## Calculated density, mean nearest-neighbour distance and formation energy of crystals of two elements

For 6 crystals of two elements, the density, mean nearest-neighbour distance and formation energy have been calculated with PET-MAD-S 1.6, using UPET. The results are collected in the table below.

| crystal | density (g/cm³) | mean nearest-neighbour distance (Å) | formation energy (eV/atom) |
|---|---|---|---|
| CdF2 (P3_121) | 6.49 | 2.200 | -2.335 |
| HfSn (R-3m) | 11.19 | 3.080 | -0.154 |
| BaCu (P6_3/mmc) | 4.79 | 2.924 | -0.065 |
| Si11Ge5 (Pm) | 3.33 | 2.371 | 0.018 |
| Si2C (P3m1) | 2.96 | 1.963 | 0.213 |
| Si3Pb (Fmm2) | 4.65 | 2.434 | 0.364 |

At the upper end of the range, HfSn reaches a mean nearest-neighbour distance of 3.080 Å. At the lower end stands Si2C, with 1.963 Å. The table shows a tendency for mean nearest-neighbour distance and density to increase together, though not without exceptions. The comparison of Si3Pb with CdF2 runs against this tendency. Although the mean nearest-neighbour distance of Si3Pb is larger, at 2.434 Å compared with 2.200 Å, its density of 4.65 g/cm³ is lower than the 6.49 g/cm³ of CdF2.